Effective electron mass and volume per atom of crystals that contain arsenic

The table below lists the effective electron mass and volume per atom of 8 crystals that contain arsenic, all calculated with MS2 in GPAW.

```json
[
  {"crystal": "Al2GaAs3", "structure": "P3m1", "electron mass (mₑ)": 0.106, "volume per atom (Å³)": 22.96},
  {"crystal": "AlGa2AsP2", "structure": "P3m1", "electron mass (mₑ)": 0.365, "volume per atom (Å³)": 21.38},
  {"crystal": "ZnSiAs2", "structure": "I-42d", "electron mass (mₑ)": 0.345, "volume per atom (Å³)": 21.35},
  {"crystal": "LiMgAs", "structure": "half-Heusler", "electron mass (mₑ)": 0.304, "volume per atom (Å³)": 19.46},
  {"crystal": "HfRhAs", "structure": "half-Heusler", "electron mass (mₑ)": 0.206, "volume per atom (Å³)": 18.18},
  {"crystal": "AlBAs2", "structure": "P-4m2", "electron mass (mₑ)": 0.411, "volume per atom (Å³)": 18.04},
  {"crystal": "Li2ScAsS4", "structure": "C2/m", "electron mass (mₑ)": 1.024, "volume per atom (Å³)": 17.75},
  {"crystal": "BAsO4", "structure": "I-4", "electron mass (mₑ)": 0.658, "volume per atom (Å³)": 11.44}
]
```

- Crystals with a larger volume per atom tend to have a smaller effective electron mass, though the rule is not without exceptions.
- The tendency does not hold for AlGa2AsP2 and HfRhAs. Here the crystal with the larger volume per atom, AlGa2AsP2 (21.38 Å³ against 18.18 Å³), has the larger effective electron mass: 0.365 mₑ against 0.206 mₑ.
- The largest effective electron mass in the table belongs to Li2ScAsS4 (1.024 mₑ), the smallest to Al2GaAs3 (0.106 mₑ).
- In volume per atom, AlBAs2 and Li2ScAsS4 are almost alike, at 18.04 Å³ and 17.75 Å³. In effective electron mass they are not: AlBAs2 has 0.411 mₑ, Li2ScAsS4 has 1.024 mₑ.